For 12 crystals that contain manganese, the net spin moment per atom and band gap on the k-point mesh were calculated with r2SCAN using VASP, and the values are given below. Relaxation of the crystal structures was carried out earlier with PBE+U. Gaps under 0.1 eV are given as zero. The mean atomic mass in the table is not a result of the calculations but follows from the formula.

| crystal | structure | net moment per atom (μB) | gap on the k-point mesh (eV) | mean atomic mass (u) |
|---|---|---|---|---|
| VMn4O8 | C2/m | 1.308 | 0.0 | 30.67 |
| LiMn2O4 | Imma | 1.000 | 0.3 | 25.83 |
| Mn2OF5 | Pc | 0.875 | 0.0 | 27.61 |
| MnCu2O4 | Imma | 0.669 | 0.0 | 35.15 |
| CsRb2Mn2F9 | P6_3/mmc | 0.571 | 0.2 | 41.76 |
| MnAgF5 | Immm | 0.428 | 0.0 | 36.83 |
| Rb4MgMn3F12 | Im-3m | 0.250 | 3.3 | 37.95 |
| CaMn3Pt4O12 | Immm | 0.243 | 0.0 | 58.86 |
| MnAlAg2F7 | Ima2 | 0.000 | 1.0 | 39.15 |
| Ba5SrMn6O18 | P-6m2 | 0.000 | 2.2 | 46.40 |
| CsLiMnO3 | Cmcm | 0.000 | 1.3 | 40.46 |
| MnTl2C2O6 | R-3 | 0.000 | 2.6 | 53.06 |

Crystals with a higher mean atomic mass tend to have a smaller net spin moment per atom. Against the trend, a higher mean atomic mass is found for CaMn3Pt4O12 than for MnAlAg2F7 (58.86 u and 39.15 u), whereas the net spin moment per atom of CaMn3Pt4O12 is larger: 0.243 μB, compared with 0.000 μB.